Calculated band gaps across crystals of space group Amm2

We calculated the band gaps of 9 crystals of space group Amm2. The method was revPBE, and the program was Quantum ESPRESSO 7.5. The results fill the table below. These calculations start from structures that were already relaxed with r2SCAN. The mean atomic mass is simply worked out from the chemical formula, not from the calculations. These are calculated results. They do not show whether all of the crystals can be made, and some of them exist only on paper.

```
crystal      mean atomic mass (u)  band gap (eV)
GaAl3As4                     56.3          1.230
Al3GaSb4                     79.7          0.590
Al3GaSb2As2                  68.0          0.529
Sc6AlIn3N10                  39.1          0.457
Sc6Al3InN10                  30.3          0.420
WMo                         139.9          0.000
Ru2W3Mo                     141.6          0.000
RuW3Mo2                     140.7          0.000
RuW                         142.5          0.000
```

The band gap and the mean atomic mass tend to move in opposite directions. Where the band gap is larger, the mean atomic mass is usually lower. Al3GaSb4 and Sc6Al3InN10 go against the trend. The band gap is 0.590 eV for Al3GaSb4 and 0.420 eV for Sc6Al3InN10. But the mean atomic mass is 79.7 u for Al3GaSb4 and 30.3 u for Sc6Al3InN10, so it is higher for Al3GaSb4. Split the table in two. The 4 crystals that contain tungsten average 0.000 eV in band gap, the rest 0.645 eV.